For 16 crystals of space group R3m, the mean nearest-neighbour distance and density were calculated with PBE using VASP. The results are tabulated below. The mean atomic mass was added from the formula and did not come from the calculations.

| crystal | mean nearest-neighbour distance (Å) | mean atomic mass (u) | density (g/cm³) |
|---|---|---|---|
| Ta4Ge3 | 2.81 | 134.5 | 12.85 |
| Sn4Se7S | 2.71 | 88.3 | 5.29 |
| BaCaNCl | 2.70 | 56.7 | 3.98 |
| AlIn3Sb2As2 | 2.68 | 95.6 | 5.07 |
| In4CdAs4S | 2.63 | 90.3 | 5.17 |
| CdS | 2.57 | 72.2 | 4.60 |
| Al2Ga3Sb3P2 | 2.52 | 69.0 | 4.40 |
| Ga7SbAs2P4 | 2.42 | 63.1 | 4.58 |
| TaNb3B3C | 2.28 | 63.0 | 8.75 |
| Si9C | 2.23 | 26.5 | 2.38 |
| RbK3SeO4 | 2.19 | 38.4 | 2.69 |
| Si7Ge4C3 | 2.11 | 37.4 | 3.77 |
| AlAsPN | 2.09 | 36.7 | 3.61 |
| BaSrTi2O6 | 2.05 | 41.7 | 5.35 |
| Sc2ZnO4 | 2.04 | 31.3 | 4.13 |
| GeSn6C9 | 1.88 | 55.8 | 6.07 |

In most cases, a crystal with a larger mean nearest-neighbour distance also showed a higher mean atomic mass. Si9C and GeSn6C9 were one exception. Although Si9C had the larger mean nearest-neighbour distance (2.23 Å, against 1.88 Å for GeSn6C9), its mean atomic mass of 26.5 u was lower than the 55.8 u of GeSn6C9. The mean nearest-neighbour distance was largest for Ta4Ge3 (2.81 Å) and smallest for GeSn6C9 (1.88 Å).